For 11 point defects in crystals that contain gallium, I give the defect formation energy and maximum shift of a host atom below. These are calculated values, obtained with PET-OMat-S as implemented in UPET.

| crystal | crystal structure | defect | defect formation energy (eV) | max. shift of a host atom (Å) |
|---|---|---|---|---|
| GaAlN2 | P3m1 | Al interstitial, +1.6% biaxial strain in the (0001) plane, cell of 33 atoms | 7.8 | 0.694 |
| Al2GaN3 | Cmc2_1 | N-on-Ga antisite, cell of 24 atoms | 7.0 | 0.267 |
| GaAlP2 | P3m1 | Al-on-P antisite (site 4 of 6), cell of 36 atoms | 3.7 | 0.183 |
| Al3Ga4Sb7 | R3m | Al vacancy (site 3 of 3), cell of 41 atoms | 2.2 | 0.317 |
| AlGa2Sb3 | P3m1 | Al-on-Sb antisite (next to 4 Ga), cell of 24 atoms | 1.3 | 0.139 |
| GaBP2 | P3m1 | P-on-Ga antisite, cell of 36 atoms | 1.2 | 0.138 |
| RbGaSbH | P3m1 | Ne interstitial, cell of 37 atoms | 0.9 | 0.309 |
| ZnGa2Te4 | I-4 | Ga-on-Zn antisite, cell of 35 atoms | 0.5 | 0.048 |
| Ga2SbP | R3m | Sb-on-P antisite, cell of 28 atoms | 0.3 | 0.236 |
| AlGa5As6 | Pm | Li interstitial, cell of 25 atoms | −0.3 | 0.066 |
| Al2Ga5Sb7 | Imm2 | Li interstitial, cell of 29 atoms | −0.3 | 0.114 |

On the whole, the defect formation energy follows the maximum shift of a host atom: a larger maximum shift of a host atom mostly comes with a higher defect formation energy. Compare the Ne interstitial in RbGaSbH with the Al-on-P antisite in GaAlP2: the Ne interstitial in RbGaSbH has the larger maximum shift of a host atom (0.309 Å versus 0.183 Å), but a defect formation energy (0.9 eV) that is lower than that of the Al-on-P antisite in GaAlP2 (3.7 eV). The Al interstitial in GaAlN2 has the largest maximum shift of a host atom here (0.694 Å), while the Ga-on-Zn antisite in ZnGa2Te4 has the smallest (0.048 Å).

Neutral defects only. The energies assume atoms are exchanged with the pure elements.